The table below lists the electron affinity, minimum direct gap and surface energy of 14 films with (100) faces that contain nitrogen, calculated with PBEsol in Quantum ESPRESSO.

```
crystal         crystal structure   film  electron affinity (eV)  minimum direct gap (eV)  surface energy (J/m²)
Al2B3N5(100)                   C2  9.4 Å                     2.2                      3.6                  2.426
ScGaN2(100)                Pmn2_1  5.0 Å                     2.7                      2.0                  1.582
Al2GaN3(100)               Cmc2_1  9.4 Å                     3.3                      2.6                  2.433
Sc2AlN3(100)                 C2/m  9.2 Å                     3.3                      1.1                  3.043
AlGa2N3(100)               Cmc2_1  9.5 Å                     3.7                      2.3                  1.901
In3AsN2(100)                 Imm2  3.7 Å                     3.8                      1.7                  0.645
SiGeN2O(100)                 P2_1  9.6 Å                     3.9                      3.0                  1.746
AlB2N3(100)                 I-4m2  8.1 Å                     3.9                      1.5                  2.217
In2PN(100)                 Pmn2_1  3.8 Å                     3.9                      1.7                  0.664
ZnGeN2(100)                Pna2_1  5.4 Å                     4.1                      1.7                  1.580
GaIn2As2N(100)               Imm2  5.8 Å                     4.3                      0.8                  0.537
Ga2AsN(100)                Pmn2_1  5.4 Å                     4.3                      1.2                  0.802
In3AsPN(100)                 Imm2  4.0 Å                     4.4                      0.4                  0.518
AlGa2As2N(100)              I-4m2  3.7 Å                     4.4                      0.4                  0.545
```

In most cases, the crystal with the larger electron affinity has the smaller minimum direct gap. An example that does not fit is SiGeN2O(100), whose electron affinity (3.9 eV) is larger than that of Sc2AlN3(100) (3.3 eV), although its minimum direct gap (3.0 eV) is larger than that of Sc2AlN3(100) (1.1 eV). The mean minimum direct gap is 0.9 eV among the 5 crystals that contain arsenic and 2.2 eV among all others.